**Table of elastic constant C13, elastic constant C33 and isotopically pure lattice thermal conductivity at 300 K for crystals of three elements**

We calculated the elastic constant C13, elastic constant C33 and isotopically pure lattice thermal conductivity at 300 K of 7 crystals of three elements with r2SCAN. The calculations were run in VASP 6.6.1, and the results are collected in the table below.

| crystal | structure | C13 (GPa) | C33 (GPa) | lattice thermal conductivity at 300 K, single isotopes (W/(m K)) |
|---|---|---|---|---|
| GaAlN2 | P3m1 | 100.3 | 397.7 | 201 |
| Mg3BN3 | P4/mmm | 53.3 | 291.3 | 18 |
| GaAlP2 | R3m | 42.6 | 185.0 | 56 |
| GaAlAs2 | R3m | 34.9 | 153.1 | 44 |
| Ga2AsP | P-4m2 | 55.4 | 127.5 | 45 |
| GaAlSb2 | R3m | 26.9 | 110.7 | 42 |
| KMgSb | P4/nmm | 14.5 | 38.4 | 4 |

The isotopically pure lattice thermal conductivity at 300 K ranges from 4 W/(m K) for KMgSb to 201 W/(m K) for GaAlN2. As a rule, crystals with a higher isotopically pure lattice thermal conductivity at 300 K also have a higher elastic constant C13, though the tendency is not strict. One exception is GaAlAs2. Its isotopically pure lattice thermal conductivity at 300 K is higher than that of Mg3BN3 (44 W/(m K) against 18 W/(m K)), yet its elastic constant C13 is lower (34.9 GPa against 53.3 GPa).